The table below lists the maximum atomic spin moment and maximum gap near the Fermi level of 7 point defects in crystals that contain cadmium, all calculated with LAK in VASP 6.6.1. The geometries used here come from an earlier relaxation with PBEsol.

<table>
<tr><th>crystal</th><th>crystal structure</th><th>defect</th><th>max. spin moment of an atom (μB)</th><th>max. gap near the Fermi level (eV)</th></tr>
<tr><td>ScInCdO4</td><td>R3m</td><td>Cl-doped, cell of 28 atoms</td><td>0.165</td><td>1.758</td></tr>
<tr><td>Zn3Cd2Te5</td><td>I-4m2</td><td>20% I</td><td>0.216</td><td>0.778</td></tr>
<tr><td>MgZnCd2O4</td><td>R3m</td><td>Cd vacancy (site 2 of 2), cell of 31 atoms</td><td>0.402</td><td>0.816</td></tr>
<tr><td>GaInCdO4</td><td>R3m</td><td>In vacancy, cell of 27 atoms</td><td>0.471</td><td>1.325</td></tr>
<tr><td>ZnCdW2O8</td><td>P2</td><td>W vacancy (6-fold site), cell of 23 atoms</td><td>1.076</td><td>1.530</td></tr>
<tr><td>Cr2CdS4</td><td>spinel</td><td>25% Co</td><td>3.003</td><td>1.233</td></tr>
<tr><td>Cd2SeS</td><td>P-4m2</td><td>25% Mn</td><td>4.356</td><td>1.395</td></tr>
</table>

Within this set, the maximum gap near the Fermi level does not follow the maximum atomic spin moment in any obvious way. Across the table, the maximum atomic spin moment ranges from 0.165 μB for Cl-doped ScInCdO4 to 4.356 μB for Cd2SeS with 25% Mn.